## Distance to the site's neighbours, change in volume per atom and maximum gap near the Fermi level of point defects in crystals that contain oxygen

Distance to the site's neighbours, change in volume per atom and maximum gap near the Fermi level were calculated for 10 point defects in crystals that contain oxygen with HSE06 in the unnamed code and are collected below.

```
crystal    crystal structure                      defect  mean distance to neighbours (Å)  change in volume (%)  max. gap near the Fermi level (eV)
LiO                 P6_3/mmc   K-doped, cell of 32 atoms                             2.30                12.048                                 4.4
ZnAl2O4               spinel  Ga-doped, cell of 56 atoms                             1.98                 0.603                                 5.9
NbGaO4                  P2/c   V-doped, cell of 48 atoms                             1.91                -0.922                                 4.1
Ta2O5                   Cmmm                       5% Se                             2.66                 1.876                                 2.6
Y2O3                    Ia-3   H-doped, cell of 40 atoms                             2.36                 0.245                                 4.1
Si2N2O                Cmc2_1                      25% Ru                             1.91                 6.455                                 2.4
CaHf2PbO6               Imm2  La-doped, cell of 40 atoms                             2.47                 1.068                                 4.4
TiO2                I4_1/amd  Ge-doped, cell of 54 atoms                             1.89                -0.375                                 3.8
YTaO4                   P2/c  Sr-doped, cell of 24 atoms                             2.54                 4.513                                 5.1
CaSnO3                   R-3   S-doped, cell of 40 atoms                             2.51                 2.832                                 4.1
```

Distance to the site's neighbours versus maximum gap near the Fermi level: no discernible pattern. The largest maximum gap near the Fermi level belongs to Ga-doped ZnAl2O4 (5.9 eV) and the smallest to Si2N2O with 25% Ru (2.4 eV).